Calculations with PBEsol in the unnamed plane-wave code provided the surface energy, electron affinity, band gap and mean nearest-neighbour distance of 8 films with (010) faces that contain chlorine, which are listed in the table below.

```
crystal             crystal structure    film  surface energy (J/m²)  electron affinity (eV)  band gap (eV)  mean nearest-neighbour distance (Å)
NaLi2Sc3N3Cl3(010)                 Cm  15.0 Å                   1.07                     2.1           2.88                                2.186
Na2MnCl4(010)                    Pbam  11.8 Å                   0.26                     3.5           1.88                                2.542
Na2Ag3Cl5(010)                   C2/m   3.9 Å                   0.21                     3.0           2.68                                2.474
KClO3(010)                     P2_1/m  14.0 Å                   0.18                     1.6           5.09                                1.745
Na3Ag2Cl5(010)                   Immm   8.3 Å                   0.18                     3.1           2.05                                2.715
Cs3Rb3IBr2Cl3(010)               Cmm2   8.7 Å                   0.17                     1.3           3.86                                3.464
CsCrCl3(010)                     C2/m   7.1 Å                   0.15                     3.4           0.28                                2.562
KNa2Cl3(010)                     Immm  11.8 Å                   0.12                     1.5           4.94                                2.843
```

- The electron affinity and the band gap tend to move in opposite directions: where the electron affinity is larger, the band gap is mostly smaller.
- One counterexample is KClO3(010), whose electron affinity of 1.6 eV is larger than that of Cs3Rb3IBr2Cl3(010) (1.3 eV). Its band gap of 5.09 eV is nevertheless larger than the 3.86 eV found for Cs3Rb3IBr2Cl3(010).
- The largest band gap in the table belongs to KClO3(010) (5.09 eV), the smallest to CsCrCl3(010) (0.28 eV).